The table below lists the change in volume per atom and substitution energy of 18 platinum-doped crystals. All values were calculated with PBEsol in Quantum ESPRESSO.

```
crystal    crystal structure                      defect  change in volume (%)  substitution energy (eV)
Li2MgSi                P-43m  Pt-doped, cell of 32 atoms                 -1.87                      -0.9
AuSn               NiAs type  Pt-doped, cell of 32 atoms                 -0.76                      -0.7
Ti2Ag                 I4/mmm  Pt-doped, cell of 27 atoms                 -0.71                      -1.6
ZrO2                  P2_1/c  Pt-doped, cell of 24 atoms                 -0.23                      10.0
InPd5As               P4/mmm  Pt-doped, cell of 28 atoms                  0.10                       0.2
Ir                       fcc  Pt-doped, cell of 27 atoms                  0.24                       0.3
CaIr2            cubic Laves  Pt-doped, cell of 24 atoms                  0.28                      -0.8
TiAlRu2              Heusler  Pt-doped, cell of 32 atoms                  0.28                      -1.5
TiOs               CsCl type  Pt-doped, cell of 32 atoms                  0.29                       0.0
SrTiO3      cubic perovskite  Pt-doped, cell of 40 atoms                  0.29                       8.1
Co3IrSi4                  R3  Pt-doped, cell of 32 atoms                  0.38                       0.5
Rh                       fcc  Pt-doped, cell of 27 atoms                  0.40                      -0.1
NbAl2Ru                I-4m2  Pt-doped, cell of 32 atoms                  0.63                      -0.5
CuRh2Se4              spinel  Pt-doped, cell of 28 atoms                  0.68                       0.2
Al3Cu2                 P-3m1  Pt-doped, cell of 30 atoms                  0.82                      -2.2
Zr4Co7Si6              Im-3m  Pt-doped, cell of 34 atoms                  1.18                      -1.0
MgRuSn4               I4/mcm  Pt-doped, cell of 24 atoms                  2.00                       0.2
NbCo2            cubic Laves  Pt-doped, cell of 24 atoms                  2.15                      -0.3
```

No crystal here exceeds Pt-doped ZrO2 in substitution energy, which reaches 10.0 eV, and none falls below Pt-doped Al3Cu2, which comes to -2.2 eV. Sorting by change in volume per atom does not put the substitution energy values into any recognisable order. In these calculations the defects carry no charge. The energies assume that atoms are exchanged with the pure elements.